For 11 crystals that contain sulfur, I ran HSE06 calculations in VASP and collected the transverse speed of sound, mean nearest-neighbour distance, band gap and bulk modulus in the table below.

| crystal | structure | transverse speed of sound (km/s) | mean nearest-neighbour distance (Å) | band gap (eV) | bulk modulus (GPa) |
|---|---|---|---|---|---|
| Mg4Te3S | Cm | 2.0 | 2.63 | 2.697 | 40.6 |
| Mg4TeS3 | Cm | 2.6 | 2.49 | 2.808 | 51.7 |
| CdS | zinc blende | 2.0 | 2.55 | 2.132 | 59.2 |
| MgCdS2 | P-4m2 | 2.4 | 2.48 | 3.162 | 59.8 |
| CdS | wurtzite | 2.0 | 2.55 | 2.197 | 59.9 |
| InCdPS | R3m | 2.4 | 2.54 | 1.604 | 64.8 |
| Ga4Si2SeS | I-4 | 3.1 | 2.41 | 1.918 | 66.8 |
| Al2GaAg3S6 | P31m | 2.5 | 2.41 | 2.465 | 79.4 |
| AlAgS2 | P3m1 | 2.8 | 2.41 | 2.858 | 81.6 |
| Al4CSN2 | I-42m | 5.7 | 1.97 | 1.816 | 160.9 |
| Be4SO3 | P-43m | 6.6 | 1.75 | 3.991 | 174.0 |

There is a tendency for the transverse speed of sound to be lower where the mean nearest-neighbour distance is larger. Mg4TeS3 has a larger mean nearest-neighbour distance than MgCdS2 (2.49 Å vs. 2.48 Å), yet the transverse speed of sound of Mg4TeS3 is higher: 2.6 km/s vs. 2.4 km/s. The mean transverse speed of sound is 2.2 km/s among the 4 crystals that contain cadmium and 3.6 km/s among the others.